# Crystals of space group C222 that contain oxygen compared by band gaps

The table lists band gaps for 10 crystals of space group C222 that contain oxygen, calculated with SCAN in VASP. Before the property calculations, each structure was relaxed with PBE. Unlike the other columns, the mean atomic mass is fixed by the formula alone.

| crystal | mean atomic mass (u) | band gap (eV) |
|---|---|---|
| ZrHfMo2O8 | 49.1 | 0.00 |
| ZrPb2O6 | 66.8 | 1.77 |
| SnC2O6 | 26.5 | 2.62 |
| Ge2SnO6 | 40.0 | 2.86 |
| ZrHfGe2O8 | 45.2 | 3.23 |
| Si2SnO6 | 30.1 | 3.72 |
| ZrHfSi2O8 | 37.8 | 4.08 |
| HfSi2O6 | 36.7 | 5.30 |
| ZrSi2O6 | 27.0 | 5.45 |
| Si2CO6 | 18.2 | 6.33 |

A higher mean atomic mass generally goes with a smaller band gap here, though not in every case. An exception: ZrHfSi2O8 has a higher mean atomic mass than SnC2O6 (37.8 u against 26.5 u), yet its band gap is larger (4.08 eV against 2.62 eV). Si2CO6 has the largest band gap in the table (6.33 eV), and ZrHfMo2O8 has the smallest band gap (0.00 eV).